The table below lists the substitution energy, distance to the site's neighbours and change in volume per atom of 13 silver-doped crystals, all calculated with MACE-MPA-0 in MACE.

| crystal | crystal structure | defect | substitution energy (eV) | mean distance to neighbours (Å) | change in volume (%) |
|---|---|---|---|---|---|
| Li3FeN2 | Ibam | Ag-doped, cell of 24 atoms | 2.703 | 2.42 | 4.991 |
| Cu2ZnSnSe4 | I-42m | Ag-doped, cell of 32 atoms | 0.236 | 2.62 | 1.704 |
| WSi2 | I4/mmm | Ag-doped, cell of 27 atoms | 2.784 | 2.67 | 1.103 |
| Al | fcc | Ag-doped, cell of 36 atoms | 0.083 | 2.87 | 0.132 |
| Fe3Ni | Fm-3m | Ag-doped, cell of 32 atoms | 1.621 | 2.58 | 1.851 |
| Li | hcp | Ag-doped, cell of 72 atoms | -0.628 | 2.94 | -0.934 |
| Y3Pd4 | R-3 | Ag-doped, cell of 28 atoms | 0.975 | 3.04 | 0.487 |
| Na2Pt | Cmcm | Ag-doped, +1.5% biaxial strain in the (10-10) plane, cell of 24 atoms | -0.375 | 3.24 | 1.660 |
| ZnTe | wurtzite | Ag-doped, cell of 36 atoms | 1.035 | 2.78 | 1.093 |
| Al2O3 | R-3c | Ag-doped, cell of 70 atoms | 8.953 | 2.18 | 1.952 |
| SiO2 | P4_2/mnm | Ag-doped, cell of 24 atoms | 10.293 | 2.01 | 5.132 |
| Cd3HgS4 | Amm2 | Ag-doped, cell of 32 atoms | 0.377 | 2.56 | -0.375 |
| LiAl2Pd | Heusler | Ag-doped, cell of 32 atoms | 1.046 | 2.70 | 1.344 |

Of the crystals in the table, Ag-doped Na2Pt has the largest distance to the site's neighbours, at 3.24 Å, and Ag-doped SiO2 the smallest, at 2.01 Å. The substitution energy and the distance to the site's neighbours broadly run against each other: where the substitution energy is higher, the distance to the site's neighbours is usually smaller. One exception is Ag-doped WSi2: its substitution energy of 2.784 eV is higher than that of Ag-doped Cd3HgS4 (0.377 eV), but its distance to the site's neighbours, 2.67 Å, is larger than the 2.56 Å of Ag-doped Cd3HgS4. For Ag-doped ZnTe and Ag-doped Cu2ZnSnSe4, the substitution energy values are 1.035 eV and 0.236 eV, respectively, so Ag-doped ZnTe has the higher substitution energy. Its distance to the site's neighbours of 2.78 Å is nevertheless larger than the 2.62 Å of Ag-doped Cu2ZnSnSe4, which again goes against the tendency.

The energies listed are for neutral defects, where atoms are exchanged with the pure elements.